### Volume per atom, lattice parameter c and density for a set of crystals with the rutile structure

The volume per atom, lattice parameter c and density in the following table were computed in VASP 6.6.1 with r2SCAN+rVV10, for 7 crystals with the rutile structure.

```
crystal  volume per atom (Å³)   c (Å)  density (g/cm³)
MgSi2                   24.24  5.4593            1.838
PbO2                    14.17  3.4125            9.342
MgC2                    12.59  4.8994            2.126
SnO2                    12.07  3.2069            6.912
RuO2                    10.35  3.1106            7.116
GeO2                     9.28  2.8765            6.239
SiO2                     7.76  2.6726            4.285
```

Crystals with a larger volume per atom mostly have a larger lattice parameter c as well. Compare PbO2 and MgC2: the volume per atom is larger for PbO2 (14.17 Å³, against 12.59 Å³), but the lattice parameter c is smaller (3.4125 Å, against 4.8994 Å). The lattice parameter c rises steadily along the series SiO2 2.6726 Å, GeO2 2.8765 Å, SnO2 3.2069 Å, PbO2 3.4125 Å, in which one element descends its group of the periodic table. Of all the crystals here, MgSi2 has the largest lattice parameter c (5.4593 Å), while SiO2 has the smallest (2.6726 Å).